For this entry we calculated the elastic constant C12, heat capacity at 300 K and elastic constant C13 of 11 crystals that contain oxygen, using PET-OMAD-S as implemented in UPET.

```
crystal	structure	C12 (GPa)	isobaric heat capacity at 300 K (J/(K·mol of atoms))	C13 (GPa)
HfO2	I4_1/amd	106	19.36	143
RuO2	rutile	250	17.99	195
Ga2O3	R-3c	166	19.07	128
SrAs2O6	P-31m	106	18.04	56
LuBO3	R-3c	91	17.67	88
CdTiO3	R-3	153	19.99	107
Ag2O	CdI2 type	85	23.70	120
LuPO4	I4_1/amd	54	17.33	60
MgO	P4_2/mnm	95	18.47	96
CaCrO4	I4_1/amd	24	18.58	45
LiIO3	P6_3	38	20.30	12
```

No crystal in the table has an elastic constant C12 above that of RuO2 (250 GPa) or below that of CaCrO4 (24 GPa). The elastic constant C13 and the elastic constant C12 mostly rise together here, with a few crystals out of step. For Ag2O and SrAs2O6 the rule breaks down. The elastic constant C13 is 120 GPa for Ag2O and 56 GPa for SrAs2O6, while the elastic constant C12 is 85 GPa for Ag2O and 106 GPa for SrAs2O6, so the elastic constant C12 of Ag2O is lower.